For this report, the band gaps of 12 crystals of three elements were calculated with G0W0@HSE06 using VASP, and the results are collected in the following table. The geometries were not relaxed as part of these calculations, but had been relaxed beforehand with r2SCAN. The mean atomic mass in the table is not a result of the calculations, since it follows directly from the chemical formula.

| crystal | structure | mean atomic mass (u) | band gap (eV) |
|---|---|---|---|
| CaMoO4 | I4_1/a | 33.34 | 5.9 |
| MgAl2Se4 | I-42m | 56.31 | 3.8 |
| TiSnS4 | I-4 | 49.14 | 2.6 |
| Al3As2N | I-4m2 | 40.80 | 1.3 |
| AlCuSe2 | I-42d | 62.12 | 2.4 |
| LaSeO | Cmce | 77.96 | 2.0 |
| AlAuSe2 | I-42d | 95.47 | 1.4 |
| MgMoO4 | I4_1/a | 30.71 | 4.4 |
| Ga3InSb4 | P-43m | 101.38 | 0.7 |
| TeSO6 | R-3 | 31.96 | 3.8 |
| Al3SbAs2 | I-4m2 | 58.76 | 2.1 |
| ZnCd3Te4 | P3m1 | 114.13 | 1.9 |

Of all the crystals in the table, CaMoO4 has the largest band gap at 5.9 eV, while Ga3InSb4 has the smallest band gap at 0.7 eV. Crystals with a higher mean atomic mass tend to have a smaller band gap, although this is a general tendency and not a strict rule. Not all crystals fit this pattern, as the case of AlCuSe2 and Al3As2N shows: the mean atomic mass of AlCuSe2 is higher (62.12 u against 40.80 u), while its band gap is larger (2.4 eV against 1.3 eV). A mean band gap of 4.0 eV is found for the 4 crystals that contain oxygen, against 2.0 eV for all the others.